Using VASP with r2SCAN, the outward shift of the neighbours, maximum shift of a host atom, defect formation energy and maximum gap near the Fermi level were calculated for 16 point defects in crystals that contain antimony, and the results are collected below.

```
crystal      crystal structure                                                             defect  mean outward shift of neighbours (Å)  max. shift of a host atom (Å)  defect formation energy (eV)  max. gap near the Fermi level (eV)
GeSb2Te2Se2                  –                         Sb-on-Ge antisite, sheet, cell of 28 atoms                                  0.12                           0.13                           0.4                               0.833
Al3Ga2Sb5                  R3m                         Al vacancy (site 1 of 3), cell of 29 atoms                                 -0.26                           0.27                           2.8                               0.462
Al8SbAs7                    Pm                  Sb-on-As antisite (site 6 of 7), cell of 32 atoms                                  0.14                           0.16                           1.0                               1.567
Al2GaSb3                  P3m1                  Ga-on-Al antisite (site 2 of 2), cell of 24 atoms                                 -0.01                           0.01                           0.1                               0.813
BiSbO4                    C2/c                          O vacancy (3-fold site), cell of 35 atoms                                  0.11                           0.44                           3.5                               2.268
Al5SbAs2P2                Imm2                 Sb-on-Al antisite (next to 4 As), cell of 30 atoms                                  0.29                           0.32                           3.0                               0.458
InB4Sb4P                   I-4                                       Sb vacancy, cell of 29 atoms                                  0.01                           2.45                           1.6                               0.434
Al2In4SbAs5                 Cm                 In-on-Al antisite (next to 4 As), cell of 36 atoms                                  0.14                           0.16                           0.4                               0.570
Ca4Sb2O                 I4/mmm                        Ca vacancy (10-fold site), cell of 34 atoms                                  0.34                           0.34                           4.3                               1.394
CsSbP2O8                   P-3                                        P vacancy, cell of 35 atoms                                 -0.61                           2.47                          12.0                               1.760
TaFeSb            half-Heusler                                Sb-on-Fe antisite, cell of 24 atoms                                  0.21                           0.24                           8.7                               0.491
BiSbS3                       –  Sb-on-S antisite (next to 1 Bi and 2 Sb), sheet, cell of 20 atoms                                 -0.02                           0.13                           1.4                               0.873
GeSb2Te4                     –                  Sb vacancy (site 1 of 2), sheet, cell of 27 atoms                                 -0.06                           0.53                           0.9                               0.691
InAlSb2                  P-4m2                                Sb-on-Al antisite, cell of 32 atoms                                  0.27                           0.27                           1.9                               0.262
AlGaIn2Sb4               P-4m2                                Al-on-Ga antisite, cell of 32 atoms                                  0.01                           0.01                          -0.1                               0.548
Na2SrCdSb2              Pmc2_1                                       Cd vacancy, cell of 23 atoms                                  0.02                           0.29                           2.0                               0.713
```

Among the crystals listed, the Ca vacancy in Ca4Sb2O has the largest outward shift of the neighbours (0.34 Å) and the P vacancy in CsSbP2O8 the smallest (-0.61 Å). No clear relation between outward shift of the neighbours and defect formation energy is evident in this table.